**Crystals of three elements: calculated density and mean nearest-neighbour distance**

The following values of density and mean nearest-neighbour distance were obtained from SCAN+rVV10 calculations in VASP 6.6.1 for 10 crystals of three elements. The mean atomic mass is not a result of the calculations, but follows directly from the formula.

\begin{tabular}{lrrrr}
\hline
crystal & structure & density (g/cm³) & mean atomic mass (u) & mean nearest-neighbour distance (Å) \\
\hline
InBiTe3 & Cm & 7.148 & 141 & 2.9933 \\
AlIn3Sb4 & P3m1 & 5.397 & 107 & 2.7564 \\
GaGeTe3 & P-31m & 5.842 & 105 & 2.5977 \\
Sn2SeS & R-3m & 5.656 & 87 & 2.9267 \\
InBiS3 & R3m & 5.811 & 84 & 2.6589 \\
TiNiSi & P-62m & 5.825 & 45 & 2.3992 \\
SrTiO3 & cubic perovskite & 5.130 & 37 & 2.1124 \\
NaYO2 & R-3m & 4.409 & 36 & 2.3336 \\
ScBO3 & R-3c & 3.461 & 21 & 1.5260 \\
CaHF & P4/nmm & 2.503 & 20 & 2.3460 \\
\hline
\end{tabular}

As a general tendency, the mean nearest-neighbour distance is larger where the mean atomic mass is higher. The tendency does not hold for every pair. For SrTiO3, the mean atomic mass is higher than for CaHF (37 u and 20 u), but the mean nearest-neighbour distance is smaller (2.1124 Å and 2.3460 Å). Among these crystals, the mean nearest-neighbour distance of InBiTe3 is the largest, at 2.9933 Å. That of ScBO3 is the smallest, at 1.5260 Å.